## Substitution energy and change in volume per atom across silicon-doped crystals that contain oxygen

What follows is a table of 8 silicon-doped crystals that contain oxygen, each given with its substitution energy and change in volume per atom. None of these figures was measured: they come from calculations with PBE, carried out in VASP 6.6.1.

| crystal | crystal structure | defect | substitution energy (eV) | change in volume (%) |
|---|---|---|---|---|
| AlGa3O6 | R3 | Si-doped, cell of 40 atoms | 2.93 | 1.02 |
| LuAl2GaO6 | R3 | Si-doped, cell of 40 atoms | 0.96 | 0.71 |
| AlInO3 | Cm | Si-doped, cell of 30 atoms | 1.93 | 0.55 |
| AlIn3O6 | R3 | Si-doped, cell of 40 atoms | 1.73 | 0.30 |
| GaInCu2O4 | P-3m1 | Si-doped, cell of 32 atoms | −0.24 | −0.37 |
| Zn2GeSnO6 | R3 | Si-doped, cell of 40 atoms | −2.47 | −1.44 |
| Ag3AsO4 | P-43n | Si-doped, cell of 32 atoms | −3.39 | −2.55 |
| AlGaIn2O6 | P-6m2 | Si-doped, cell of 30 atoms | −0.83 | −2.83 |

Of all the entries, Si-doped AlGa3O6 shows the largest change in volume per atom and Si-doped AlGaIn2O6 the smallest: 1.02 % against −2.83 %. Crystals with a higher substitution energy tend, on the whole, to have a larger change in volume per atom as well. The tendency does not hold everywhere. For Si-doped AlInO3, the substitution energy is 1.93 eV, above the 0.96 eV of Si-doped LuAl2GaO6, but the change in volume per atom of Si-doped AlInO3, 0.55 %, is smaller than that of Si-doped LuAl2GaO6, 0.71 %. A mean change in volume per atom of −0.05 % is found for the 5 entries that contain aluminium, compared with −1.45 % for the rest. Each defect is neutral, and its energy is calculated for atoms exchanged with the pure elements.